**Arsenic vacancies in crystals that contain arsenic compared by maximum gap near the Fermi level and outward shift of the neighbours**

Here are 12 arsenic vacancies in crystals that contain arsenic, with their maximum gap near the Fermi level and outward shift of the neighbours as calculated with PBEsol using the unnamed plane-wave code.

\begin{tabular}{lrrrr}
\hline
crystal & crystal structure & defect & max. gap near the Fermi level (eV) & mean outward shift of neighbours (Å) \\
\hline
In6As5P & Cm & As vacancy (site 5 of 5), cell of 35 atoms & 0.272 & -0.2 \\
Cu6Hg3As4S12 & R3 & As vacancy (site 2 of 2), cell of 24 atoms & 0.508 & -0.1 \\
Ga4As3P & Amm2 & As vacancy (site 1 of 2), −1.5\% biaxial strain in the (001) plane, cell of 47 atoms & 0.383 & -0.3 \\
BaZnAsF & P4/nmm & As vacancy, cell of 31 atoms & 0.607 & -0.2 \\
Ga3AlAs4 & Cm & As vacancy (site 4 of 4), +1\% biaxial strain in the (001) plane, cell of 31 atoms & 0.489 & -0.2 \\
OsAs2 & Pnnm & As vacancy, cell of 23 atoms & 0.443 & 0.1 \\
GaIn2As3 & Imm2 & As vacancy (next to 1 Ga and 3 In), cell of 29 atoms & 0.383 & -0.3 \\
TiAsCl & – & As vacancy, sheet, cell of 35 atoms & 0.281 & 0.2 \\
RuAs2 & Pnnm & As vacancy, cell of 23 atoms & 0.264 & 0.2 \\
In7As6P & R3 & As vacancy (site 2 of 2), cell of 27 atoms & 0.414 & -0.2 \\
Ga3AsN2 & Cmc2\_1 & As vacancy, cell of 35 atoms & 1.067 & -0.2 \\
Al2Ga2SbAs3 & Amm2 & As vacancy (site 2 of 2), cell of 47 atoms & 0.360 & -0.4 \\
\hline
\end{tabular}

The As vacancy in Ga3AsN2 tops the list for maximum gap near the Fermi level with 1.067 eV, while the As vacancy in RuAs2 comes last with 0.264 eV. Knowing the maximum gap near the Fermi level of a crystal here says little about its outward shift of the neighbours.